### Results for crystals of two elements: static permittivity and Young's modulus

We calculate the static permittivity and Young's modulus of 11 crystals of two elements with PBE+D3(BJ), using VASP 6.6.1, and collect the values in the table below.

```
crystal             static relative permittivity  Young's modulus (GPa)
BiI3 (P-31m)                               14.04                   15.4
SbI3 (P-31m)                               17.54                   16.2
MgI2 (CdI2 type)                            7.48                   26.6
ZnCl2 (R-3m)                                9.32                   31.5
SnO (Pmn2_1)                               15.09                   32.4
P2Se3 (P2_1/c)                             12.42                   36.4
ZnSe (P4/nmm)                              12.66                   51.4
AlSb (zinc blende)                         12.94                   74.5
MoSe2 (R3m)                                15.09                   98.5
AlAs (wurtzite)                            11.25                   99.0
MoS2 (P6_3/mmc)                            12.87                  110.2
```

BiI3 marks the lower end of the Young's modulus values with 15.4 GPa, and MoS2 the upper end with 110.2 GPa. We find no clear link between the static permittivity and the Young's modulus in this set.